## Computed volume per atom and band gap of crystals of space group Fm-3m

Below are volume per atom and band gap of 10 crystals of space group Fm-3m, calculated with LAK using VASP 6.6.1. Only the mean atomic mass is not calculated. It is fixed by the formula.

```
crystal    volume per atom (Å³)  mean atomic mass (u)  band gap (eV)
Ba2TaInO6                 14.73                    67          4.870
Ba2TaGaO6                 13.50                    62          4.551
Ba2TaAlO6                 12.99                    58          4.214
Ba2NbInO6                 14.90                    58          3.899
Ba2ScTaO6                 14.36                    60          3.761
Cs2NaCrF6                 16.32                    45          3.694
MgPb2TeO6                 13.04                    66          3.452
Cs2NiF6                   19.25                    49          2.559
AlNi3                     11.46                    51          0.000
ScB12                      7.85                    13          0.000
```

Crystals with a higher mean atomic mass mostly have a larger band gap as well. Compare MgPb2TeO6 with Ba2TaAlO6. MgPb2TeO6 has the higher mean atomic mass, 66 u against 58 u, and still its band gap of 3.452 eV is smaller than the 4.214 eV of Ba2TaAlO6. Likewise, AlNi3 has a higher mean atomic mass than Cs2NaCrF6, 51 u compared with 45 u, while its band gap is smaller, with 0.000 eV for AlNi3 and 3.694 eV for Cs2NaCrF6.